**Table of density of states near the Fermi level and work function for films that contain molybdenum**

Listed here are density of states near the Fermi level and work function for 7 films that contain molybdenum. The values were obtained from calculations with PW91 in SIESTA. All structures had previously been relaxed using PBE.

| crystal | crystal structure | film | DOS within 0.2 eV of the Fermi level (states/eV per atom) | work function (eV) |
|---|---|---|---|---|
| TiMoSi4(110) | F222 | 6.1 Å | 0.6 | 4.10 |
| W6Mo(11-20) | R-3 | 11.9 Å | 0.7 | 4.02 |
| TaMo4(010) | Fmmm | 4.5 Å | 1.1 | 4.28 |
| WMoN2(11-20) | P6_3/mmc | 4.3 Å | 0.5 | 4.01 |
| WMoSi3Ge(110) | P4mm | 9.2 Å | 0.5 | 4.19 |
| RuMoN2(11-20) | P6_3/mmc | 4.3 Å | 0.8 | 4.22 |
| FeMo2(001) | Fmmm | 19.3 Å | 0.8 | 4.59 |

Where the density of states near the Fermi level is higher, the work function is usually larger too. Not all crystals follow this pattern. For W6Mo(11-20), the density of states near the Fermi level is 0.7 states/eV per atom and thus higher than the 0.5 states/eV per atom of WMoSi3Ge(110), while the work function of W6Mo(11-20) (4.02 eV) is smaller than that of WMoSi3Ge(110) (4.19 eV). At the top of the range in work function stands FeMo2(001) with 4.59 eV. At the bottom stands WMoN2(11-20) with 4.01 eV. Among the listed crystals, 3 contain tungsten. Their mean work function is 4.07 eV, compared with 4.30 eV for the rest.